For 10 crystals of three elements, we calculated net spin moment per atom and density of states near the Fermi level with optB86b-vdW as implemented in VASP 6.6.1, and the results are collected below. For the structures, we relied on a prior relaxation with PBE.

| crystal | net moment per atom (μB) | DOS within 0.2 eV of the Fermi level (states/eV per atom) |
|---|---|---|
| Co4NiRh2 (Imm2) | 1.11 | 1.384 |
| Al2CoNi (P4/mmm) | 0.13 | 0.493 |
| CoRuH3 (Cmcm) | 0.42 | 0.735 |
| ZrCoH3 (Cmcm) | 0.12 | 0.426 |
| Co4Cu3Ag (I4/mmm) | 0.85 | 1.065 |
| Al2CoIr (P4/mmm) | 0.06 | 0.320 |
| MnCo2Pd (P4mm) | 1.83 | 0.771 |
| Fe3CoB2 (Fmm2) | 1.04 | 0.742 |
| MnCoNi6 (P4/mmm) | 1.10 | 1.198 |
| MgFeO2 (R-3m) | 1.00 | 0.452 |

The density of states near the Fermi level and the net spin moment per atom tend to go up together: where the density of states near the Fermi level is higher, the net spin moment per atom is mostly larger as well. The tendency does not hold for CoRuH3 and MgFeO2. The density of states near the Fermi level is 0.735 states/eV per atom for CoRuH3 and 0.452 states/eV per atom for MgFeO2, while the net spin moment per atom is 0.42 μB and 1.00 μB respectively, so the net spin moment per atom of CoRuH3 is smaller.